For 14 crystals of two elements we compute the density of states at the Fermi level, density and mean nearest-neighbour distance with PBE, using Quantum ESPRESSO, and collect the results in the table below. The column of mean atomic masses follows from the formulas and owes nothing to the calculations.

| crystal | structure | DOS at the Fermi level (states/eV per atom) | density (g/cm³) | mean nearest-neighbour distance (Å) | mean atomic mass (u) |
|---|---|---|---|---|---|
| VO2 | P3_121 | 0.36 | 2.5 | 1.778 | 28 |
| PO2 | fluorite | 0.39 | 3.8 | 2.068 | 21 |
| Ge7Sn | P-43m | 0.04 | 5.1 | 2.533 | 78 |
| CaGa5 | F-43m | 0.59 | 5.2 | 2.947 | 65 |
| Ge7C | P-43m | 0.11 | 5.3 | 2.256 | 65 |
| GeSn | zinc blende | 0.05 | 5.3 | 2.689 | 96 |
| SiSn | NiAs type | 0.51 | 5.3 | 2.844 | 73 |
| TiGe2 | Immm | 0.61 | 6.5 | 2.764 | 64 |
| V3Ga | Pm-3n | 2.16 | 6.7 | 2.464 | 56 |
| SbO2 | fluorite | 0.52 | 6.8 | 2.304 | 51 |
| ZrN | WC type | 0.92 | 7.0 | 2.328 | 53 |
| WSi2 | P6/mmm | 0.41 | 9.4 | 2.536 | 80 |
| HfN | WC type | 0.89 | 13.2 | 2.305 | 96 |
| TaC | WC type | 0.85 | 13.8 | 2.275 | 96 |

A higher density of states at the Fermi level tends to go with a higher density in this table. One exception concerns TiGe2 and WSi2: TiGe2 has the higher density of states at the Fermi level, 0.61 states/eV per atom compared with 0.41 states/eV per atom, but its density, 6.5 g/cm³, is lower than the 9.4 g/cm³ of WSi2. Averaged over the 4 crystals that contain germanium, the density of states at the Fermi level is 0.20 states/eV per atom. For the rest of the table it is 0.76 states/eV per atom. The density of states at the Fermi level spans a range from 0.04 states/eV per atom for Ge7Sn to 2.16 states/eV per atom for V3Ga.